## Bulk modulus, formation energy and band gap for crystals of space group P4/mmm

Listed here are 10 crystals of space group P4/mmm with their bulk modulus, formation energy and band gap. I obtained every value from AM05 calculations run in SIESTA 5.4.2. As is usual with AM05, the calculated band gaps are likely smaller than the measured ones.

| crystal | bulk modulus (GPa) | formation energy (eV/atom) | band gap (eV) |
|---|---|---|---|
| KBaI2Br | 14 | −1.878 | 3.6 |
| Ba2ZrHfO6 | 159 | −3.465 | 3.2 |
| ScAlN2 | 223 | −1.645 | 0.6 |
| YAlN2 | 182 | −1.243 | 0.4 |
| KGeI2Br | 22 | −1.047 | 0.2 |
| LiInO | 73 | −1.145 | 0.0 |
| LiInSe | 26 | −0.507 | 0.0 |
| TaMoC2 | 354 | −0.308 | 0.0 |
| LiInS | 32 | −0.574 | 0.0 |
| MgZr2N3Cl | 164 | −1.654 | 0.0 |

At the top end of bulk modulus is TaMoC2 with 354 GPa. At the bottom end is KBaI2Br with 14 GPa. In this set, knowing the band gap of a crystal tells little about its bulk modulus. Replacing one element by the next in its group lowers the bulk modulus at every step (LiInO 73 GPa, LiInS 32 GPa, LiInSe 26 GPa).